Using UPET 0.3.1 with PET-MAD-S 1.6, the lattice parameter c and lattice parameter b of 6 crystals of space group C222_1 that contain oxygen were calculated, and they are listed in the following table.

| crystal | c (Å) | b (Å) |
|---|---|---|
| SnSiO4 | 7.515 | 7.250 |
| Y3TaO7 | 7.427 | 10.510 |
| SiO2 | 8.212 | 8.799 |
| GeO2 | 8.530 | 9.057 |
| SiGeO4 | 6.952 | 7.045 |
| GaPO4 | 6.851 | 6.979 |

Among these crystals, the lattice parameter c is largest for GeO2 (8.530 Å) and smallest for GaPO4 (6.851 Å). As a tendency, the lattice parameter c increases with the lattice parameter b, so crystals with a larger lattice parameter b mostly show a larger lattice parameter c. Y3TaO7 goes against this tendency: its lattice parameter b is larger than that of SiO2 (10.510 Å against 8.799 Å), yet its lattice parameter c is smaller (7.427 Å against 8.212 Å).